Data for chlorine-doped crystals that contain sulfur: distance to the site's neighbours, substitution energy and change in volume per atom

Below are 10 chlorine-doped crystals that contain sulfur with their distance to the site's neighbours, substitution energy and change in volume per atom. All values are calculated, with r2SCAN+rVV10 in the unnamed code.

\begin{tabular}{lrrrrr}
\hline
crystal & crystal structure & defect & mean distance to neighbours (Å) & substitution energy (eV) & change in volume (\%) \\
\hline
TaWMo2S8 & Pmm2 & Cl-doped, cell of 24 atoms & 2.4880 & 0.747 & -1.5 \\
WMo3Te5S3 & Cm & Cl-doped, cell of 24 atoms & 2.4975 & 1.019 & 0.4 \\
WS2 & R3m & Cl-doped, cell of 48 atoms & 2.5171 & 1.697 & 0.0 \\
WMo3Te4S4 & P3m1 & Cl-doped, cell of 48 atoms & 2.5430 & 0.771 & 0.5 \\
HfS2 & CdI2 type & Cl-doped, cell of 27 atoms & 2.6785 & -0.043 & -0.3 \\
Pt2Sn3S10 & C2/m & Cl-doped, cell of 45 atoms & 2.7408 & 0.123 & -0.4 \\
ZnHgS2 & P3m1 & Cl-doped, cell of 36 atoms & 2.7739 & 0.020 & 1.1 \\
Cd4Te3S & Pmm2 & Cl-doped, cell of 32 atoms & 2.8228 & 0.213 & -0.1 \\
Cd2SeS & P4/nmm & Cl-doped, cell of 32 atoms & 2.8732 & -0.712 & 0.9 \\
Pb3SeS2 & I4/mmm & Cl-doped, cell of 30 atoms & 3.1048 & -0.223 & 0.3 \\
\hline
\end{tabular}

- The substitution energy ranges from -0.712 eV for Cl-doped Cd2SeS to 1.697 eV for Cl-doped WS2.
- In most pairs of crystals, the one with the larger distance to the site's neighbours has the lower substitution energy.
- The tendency does not hold for Cl-doped Cd4Te3S and Cl-doped HfS2. The distance to the site's neighbours of Cl-doped Cd4Te3S is larger (2.8228 Å against 2.6785 Å), but its substitution energy (0.213 eV) is higher than that of Cl-doped HfS2 (-0.043 eV).
- I find another exception in Cl-doped WS2 versus Cl-doped TaWMo2S8. The distance to the site's neighbours is larger for Cl-doped WS2, 2.5171 Å against 2.4880 Å, but the substitution energy of Cl-doped WS2 (1.697 eV) is higher than that of Cl-doped TaWMo2S8 (0.747 eV).
- I split the table into the 4 crystals that contain tungsten and the others. The mean substitution energy is 1.058 eV for the first group and -0.104 eV for the second.